### Calculated minimum direct gaps of crystals of space group Imma

For 11 crystals of space group Imma, we calculated the minimum direct gaps with mBJ, using VASP. The results are collected in the table below. Before these calculations, the structures had been relaxed with PBEsol. The column with the mean atomic mass needs no calculation, since the formula fixes it.

```
crystal   mean atomic mass (u)  minimum direct gap (eV)
SiGe4                       64                     0.99
ZnCdSnO4                    51                     2.47
MgIn2O4                     45                     3.32
ZnCdGeO4                    45                     2.75
InGaZnO4                    45                     3.72
MgZnSnO4                    39                     3.17
ZnCdSiO4                    39                     3.22
ScZnGaO4                    35                     4.82
MgGa2O4                     33                     4.94
ZnAlGaO4                    32                     5.17
MgAl2O4                     20                     6.66
```

As a rule, the mean atomic mass tends to be lower where the minimum direct gap is larger. An example that does not fit is InGaZnO4, whose minimum direct gap (3.72 eV) is larger than that of MgZnSnO4 (3.17 eV), although its mean atomic mass (45 u) is higher than that of MgZnSnO4 (39 u).

MgAl2O4 has the largest minimum direct gap in the table, 6.66 eV, and SiGe4 the smallest, 0.99 eV. For MgAl2O4 6.66 eV, MgGa2O4 4.94 eV, MgIn2O4 3.32 eV, where one element moves down a group, the minimum direct gap falls at every step. Splitting the table helps here: 4 crystals contain gallium, with a mean minimum direct gap of 4.66 eV, while the other crystals average 3.23 eV.